Crystals with the half-Heusler structure: calculated effective hole mass and phonon-limited hole mobility at 300 K

We calculated the effective hole mass and phonon-limited hole mobility at 300 K of 19 crystals with the half-Heusler structure with r2SCAN in VASP. The results are collected in the table below. Mobilities combine HSE06 bands (VASP) with GGA electron–phonon couplings (Quantum ESPRESSO).

| crystal | hole mass (mₑ) | hole mobility at 300 K (cm²/(V s)) |
|---|---|---|
| HfRuTe | 0.30 | 119 |
| HfPdSn | 0.46 | 115 |
| HfGaAu | 0.68 | 79 |
| NbInPt | 0.22 | 867 |
| LiAlC | 0.43 | 129 |
| NbRuP | 0.60 | 163 |
| TaRuBi | 0.64 | 109 |
| HfRhAs | 0.25 | 228 |
| BaSrSn | 0.60 | 16 |
| TaRuP | 0.62 | 157 |
| ZrRhAs | 0.33 | 227 |
| TiPdGe | 0.77 | 70 |
| NbRuAs | 0.60 | 140 |
| ZrPtGe | 0.36 | 180 |
| TiIrAs | 0.40 | 160 |
| NbRuBi | 0.64 | 108 |
| ScPdAs | 0.19 | 943 |
| TaRuAs | 0.62 | 153 |
| NbRhSi | 0.41 | 358 |

Among these crystals, the phonon-limited hole mobility at 300 K ranges from 16 cm²/(V s) for BaSrSn to 943 cm²/(V s) for ScPdAs. Crystals with a higher phonon-limited hole mobility at 300 K mostly have a smaller effective hole mass. This is a tendency, not a strict rule. Compare NbRuP and HfRuTe. NbRuP has the higher phonon-limited hole mobility at 300 K, 163 cm²/(V s) against 119 cm²/(V s). Its effective hole mass, however, is larger: 0.60 mₑ against 0.30 mₑ.